Each row is one of 12 crystals of space group Im-3m. The columns give the volume per atom, minimum optical phonon frequency and Young's modulus. These were calculated in UPET with PET-OMat-S.

| crystal | volume per atom (Å³) | min. optical phonon at Γ (cm⁻¹) | Young's modulus (GPa) |
|---|---|---|---|
| AgS3 | 17.454 | 51.7 | 75 |
| MnNi4Ge3 | 12.548 | -60.0 | 89 |
| Ti4Pd7Ge6 | 15.998 | -75.2 | 107 |
| Fe4Co3Ni | 11.475 | 10.8 | 121 |
| Ti4Ni7Ge6 | 13.509 | 29.1 | 155 |
| Fe5W3 | 13.045 | 78.7 | 156 |
| MnGa4Ir3 | 13.886 | 91.0 | 163 |
| V3Mo5 | 14.828 | 179.3 | 195 |
| Ga4FeIr3 | 13.768 | 92.9 | 219 |
| Mn3Fe5 | 11.176 | 163.6 | 219 |
| MnFe4Co3 | 11.340 | 167.9 | 232 |
| Al4Co3Rh | 12.152 | 167.7 | 235 |

- The largest value of the Young's modulus is 235 GPa, for Al4Co3Rh. The smallest is 75 GPa, for AgS3.
- Crystals with a higher Young's modulus mostly have a higher minimum optical phonon frequency.
- Ti4Pd7Ge6 is an exception. Its Young's modulus is higher than that of AgS3 (107 GPa against 75 GPa). But its minimum optical phonon frequency is lower: -75.2 cm⁻¹ against 51.7 cm⁻¹.
- A further exception is Al4Co3Rh compared with V3Mo5. The Young's modulus of Al4Co3Rh is higher, 235 GPa compared with 195 GPa. Yet its minimum optical phonon frequency, 167.7 cm⁻¹, is lower than the 179.3 cm⁻¹ of V3Mo5.

The phonon table uses negative values for imaginary frequencies. Such a frequency shows that the structure would not stay in this form.